Calculated net spin moment per atom and surface energy of films with (110) faces

Below are the calculated net spin moment per atom and surface energy of 9 films with (110) faces. All values come from PBEsol calculations in VASP 6.6.1.

| crystal | crystal structure | film | net moment per atom (μB) | surface energy (J/m²) |
|---|---|---|---|---|
| Al2CoCu(110) | P4/mmm | 6.1 Å | 0.04 | 1.8 |
| PrScZnAg(110) | P4mm | 4.7 Å | 0.60 | 1.1 |
| Cs2NaFeF6(110) | Fm-3m | 12.3 Å | 0.50 | 0.4 |
| FeCo(110) | CsCl type | 4.0 Å | 2.24 | 2.6 |
| FeCo2Pt(110) | Pmmm | 4.2 Å | 1.67 | 2.1 |
| MnFeNi2(110) | Pmmm | 8.0 Å | 1.75 | 2.5 |
| NiPt(110) | P4/mmm | 3.8 Å | 0.58 | 2.4 |
| FeNi(110) | P4/mmm | 10.5 Å | 1.67 | 2.8 |
| MnNiSb(110) | half-Heusler | 6.2 Å | 1.32 | 1.4 |

Of the crystals listed, FeNi(110) has the highest surface energy (2.8 J/m²) and Cs2NaFeF6(110) the lowest (0.4 J/m²). In general, the net spin moment per atom is larger where the surface energy is higher. Al2CoCu(110) does not follow this tendency: its surface energy is higher than that of PrScZnAg(110) (1.8 J/m² compared with 1.1 J/m²), yet its net spin moment per atom is smaller (0.04 μB compared with 0.60 μB).